For 10 crystals of space group Pmn2_1 that contain oxygen, density and band gap were calculated with PBE, using CP2K. The table gives the results.

| crystal | density (g/cm³) | band gap (eV) |
|---|---|---|
| LuTaO4 | 5.445 | 4.41 |
| YTaO4 | 4.196 | 4.41 |
| ScTaO4 | 4.085 | 4.08 |
| LaTaO4 | 4.324 | 4.05 |
| YNbO4 | 5.163 | 2.71 |
| HfGeO4 | 7.805 | 1.74 |
| TiGeO4 | 4.962 | 1.48 |
| HgSO4 | 5.936 | 1.25 |
| NbMoO4 | 5.973 | 0.00 |
| TaTeO | 9.775 | 0.00 |

No steady trend in band gap appears down the group: ScTaO4 4.08 eV, YTaO4 4.41 eV, LaTaO4 4.05 eV. Crystals with a larger band gap mostly have a lower density.

LuTaO4 and LaTaO4 go against this. LuTaO4 has the larger band gap (4.41 eV against 4.05 eV), yet its density is higher: 5.445 g/cm³ against 4.324 g/cm³. Also against the tendency: HfGeO4 has a larger band gap than HgSO4 (1.74 eV and 1.25 eV), while its density is higher (7.805 g/cm³ and 5.936 g/cm³). Averaged over the 5 crystals that contain tantalum, the band gap comes to 3.39 eV. Over the others it comes to 1.44 eV.